**Point defects in crystals that contain copper compared by change in volume per atom and density of states near the Fermi level**

Using the unnamed code with HSE06, we calculated the change in volume per atom and density of states near the Fermi level of 16 point defects in crystals that contain copper. Here are the numbers.

```
crystal	crystal structure	defect	change in volume (%)	DOS within 0.4 eV of the Fermi level (states/eV per atom)
CuPt7	Fm-3m	Zn-doped, cell of 32 atoms	0.276	0.84
ScInCu	P6_3/mmc	Hf-doped, cell of 36 atoms	-0.226	0.54
Ti2Cu	I4/mmm	11.1% Ni	-0.673	0.38
Ti2Al2Cu2PtIr	P-4m2	Pb-doped, cell of 32 atoms	2.066	0.38
NiCuPd4Sn2	Pmmm	Zn-doped, cell of 32 atoms	1.297	0.34
CuPd2Sn	Pmmm	12.5% Au	1.502	0.33
Cu3Pd	Cu3Au type	8.33% Au	2.929	0.24
Nb2Al3Cu	P6_3/mmc	8.33% Pd	0.274	0.24
Cu	fcc	6.25% Be	-2.039	0.23
SrCu2O3	Cmmm	Ag-doped, cell of 36 atoms	1.586	0.23
Cu3Ge	P6_3/mmc	Li-doped, cell of 24 atoms	0.102	0.22
LaCuO3	R-3c	25% Cd	6.194	0.20
AlCuPt2	P4/mmm	Zn-doped, cell of 32 atoms	0.141	0.18
Cu2GeSe3	Imm2	Bi-doped, cell of 30 atoms	2.059	0.14
Cu3AsSe4	I-42m	Sb-doped, cell of 32 atoms	1.022	0.13
CaCuO2	P4/mmm	Bi-doped, cell of 32 atoms	1.796	0.13
```

The largest change in volume per atom in the table belongs to LaCuO3 with 25% Cd (6.194 %), and the smallest to Cu with 6.25% Be (-2.039 %). In this table there is no clear relation between the density of states near the Fermi level and the change in volume per atom.